# Minimum direct gap and formation energy for crystals that contain fluorine

For 16 crystals that contain fluorine, Quantum ESPRESSO calculations at the PBEsol level give the minimum direct gap and formation energy shown below. Unlike the other columns, mean atomic mass is taken from the formula rather than calculated.

| crystal | mean atomic mass (u) | minimum direct gap (eV) | formation energy (eV/atom) |
|---|---|---|---|
| BaSrCl2F2 (R-3m) | 55.6 | 3.9 | -3.05 |
| LiAgF2 (I-42d) | 38.2 | 1.2 | -1.89 |
| PbF2 (P4_12_12) | 81.7 | 4.3 | -2.30 |
| LiPF4 (P-43m) | 19.0 | 3.4 | -2.07 |
| CsKPtF6 (F-43m) | 53.5 | 2.7 | -2.16 |
| NaO3F (P2_13) | 18.0 | 2.8 | -0.45 |
| SrPbI2F2 (R-3m) | 97.8 | 3.0 | -2.23 |
| Li4NF (R-3m) | 10.1 | 0.8 | -1.19 |
| Na3Li2F5 (R-3m) | 17.8 | 6.8 | -2.76 |
| ZnPbPF (P4/nmm) | 80.6 | 0.5 | -0.91 |
| LiCd5O3F5 (R3m) | 50.9 | 0.8 | -1.71 |
| CdF2 (P3_121) | 50.1 | 2.1 | -1.98 |
| PbBrF (P4/nmm) | 102.0 | 2.5 | -1.74 |
| CsCdF3 (cubic perovskite) | 60.5 | 4.4 | -2.45 |
| SrCdF4 (R-3m) | 46.0 | 4.5 | -3.05 |
| RbNaF2 (P4/mmm) | 36.6 | 5.0 | -2.55 |

The 3 entries that contain strontium average -2.78 eV/atom in formation energy, against -1.86 eV/atom for all other entries. Crystals with a larger minimum direct gap mostly have a lower formation energy. Compare NaO3F with LiAgF2. With 2.8 eV, NaO3F has the larger minimum direct gap (against 1.2 eV), yet its formation energy of -0.45 eV/atom is higher than the -1.89 eV/atom of LiAgF2.